# Calculated band gaps of crystals that contain gallium

Calculations with PBE in Quantum ESPRESSO gave the band gaps of 9 crystals that contain gallium. The table shows the results. Unlike the other columns, the mean atomic mass is not computed. It is fixed by the formula.

```
crystal             mean atomic mass (u)  band gap (eV)
ScAlGa2N4 (P4mm)                      33          0.914
Al2GaP2N (I-4m2)                      33          0.369
AlGaNi2 (P4/mmm)                      54          0.000
AlGaInSbAs2 (Pmm2)                    81          0.000
ScAlGaInN4 (Pm)                       39          1.892
Al2Ga3In3N8 (Pm)                      45          0.947
Cr3GaP (Pm-3m)                        51          0.000
GaInCuO4 (R3m)                        45          0.000
VGaO4 (Pmc2_1)                        31          1.378
```

Among these crystals, 4 contain nitrogen. Their mean band gap is 1.030 eV. For the rest it is 0.276 eV. Crystals with a higher mean atomic mass mostly have a smaller band gap. An exception is Al2Ga3In3N8. Its mean atomic mass of 45 u is higher than the 33 u of Al2GaP2N. Its band gap of 0.947 eV is larger than the 0.369 eV of Al2GaP2N. PBE usually gives band gaps that are smaller than measured.